Calculated shear modulus and bulk modulus for crystals of space group R32

The table below lists the shear modulus and bulk modulus of 15 crystals of space group R32, calculated with PET-MAD-S 1.6 in UPET.

| crystal | shear modulus (GPa) | bulk modulus (GPa) |
|---|---|---|
| WMo2C3 | 177.2 | 284.7 |
| Zr3Te2S | 65.9 | 103.6 |
| Zr3W3Sb2 | 70.3 | 150.8 |
| TaMo2N3 | 117.8 | 236.3 |
| Si5Sn | 15.2 | 65.9 |
| BaSr2Pt3Sb3 | 20.8 | 64.2 |
| TaRu11 | 132.6 | 253.6 |
| HfNb5N6 | 181.1 | 233.5 |
| NaLiMo2O6 | 77.0 | 134.2 |
| BaSr3Si8 | 28.7 | 58.5 |
| TaNb2N3 | 209.7 | 260.2 |
| W2MoC3 | 210.6 | 306.7 |
| TaNb2C3 | 83.8 | 231.2 |
| VMo2N3 | 147.8 | 266.6 |
| Lu2Mg | 12.0 | 43.8 |

The bulk modulus mostly rises along with the shear modulus. HfNb5N6 and TaRu11 go against this: HfNb5N6 has a shear modulus of 181.1 GPa and TaRu11 one of 132.6 GPa, but the bulk modulus is 233.5 GPa for HfNb5N6 and 253.6 GPa for TaRu11, so that of HfNb5N6 is lower.